**Computed band gap and effective hole mass of crystals of space group I-42d**

Here are band gap and effective hole mass for 8 crystals of space group I-42d. The calculations used HSE06 and were carried out in VASP. The crystal structures were relaxed with r2SCAN before these calculations. The mean atomic mass is not a result of the calculations. It follows from the formula.

| crystal | band gap (eV) | mean atomic mass (u) | hole mass (mₑ) |
|---|---|---|---|
| Hf2InPt2Sb | 1.199 | 163.95 | 0.41 |
| Hf2AlPt2Sb | 1.362 | 149.31 | 0.51 |
| AuBS2 | 2.536 | 67.97 | 0.66 |
| AgGaS2 | 2.276 | 60.43 | 0.56 |
| Al2TeC | 1.407 | 48.39 | 0.42 |
| BSi2As | 0.659 | 35.48 | 0.25 |
| Al2CO | 2.852 | 20.49 | 1.22 |
| LiBS2 | 3.397 | 20.47 | 0.47 |

A larger band gap tends to go with a larger effective hole mass. LiBS2 and AuBS2 are one exception to this. The band gap of LiBS2 is larger (3.397 eV against 2.536 eV). Its effective hole mass is smaller (0.47 mₑ against 0.66 mₑ). The effective hole mass ranges from 0.25 mₑ for BSi2As to 1.22 mₑ for Al2CO.